For 10 crystals of space group P4/mmm, bulk modulus, transverse speed of sound, elastic constant C33 and maximum zone-centre phonon frequency without LO shift were computed with PET-OMat-S, using UPET 0.3.1, and are collected below.

```
crystal   bulk modulus (GPa)  transverse speed of sound (km/s)  C33 (GPa)  max. phonon at Γ, no LO shift (cm⁻¹)
KPd2As2                 59.2                               2.1      80.40                                   202
Hg2Pd                   62.1                               1.3     115.28                                   152
Mn4Ga5Ni               103.8                               2.8     148.41                                   252
Zr2CuPt                137.2                               1.6     156.21                                   216
MnCo3                  148.4                               3.0     189.67                                   260
Nb3AlCu2               153.1                               2.6     198.70                                   311
NbAl2Co                155.9                               3.5     248.13                                   380
CoNi2Pd                188.8                               2.9     253.95                                   268
MnFeW2                 233.3                               2.0     253.82                                   174
ZrHfCN                 237.7                               4.1     512.18                                   540
```

As a rule, though with exceptions, the transverse speed of sound is higher in crystals whose maximum zone-centre phonon frequency without LO shift is higher. Compared with MnCo3, Nb3AlCu2 has a higher maximum zone-centre phonon frequency without LO shift, 311 cm⁻¹ against 260 cm⁻¹, and nevertheless a lower transverse speed of sound, 2.6 km/s against 3.0 km/s. The highest maximum zone-centre phonon frequency without LO shift in the table belongs to ZrHfCN (540 cm⁻¹), the lowest maximum zone-centre phonon frequency without LO shift to Hg2Pd (152 cm⁻¹).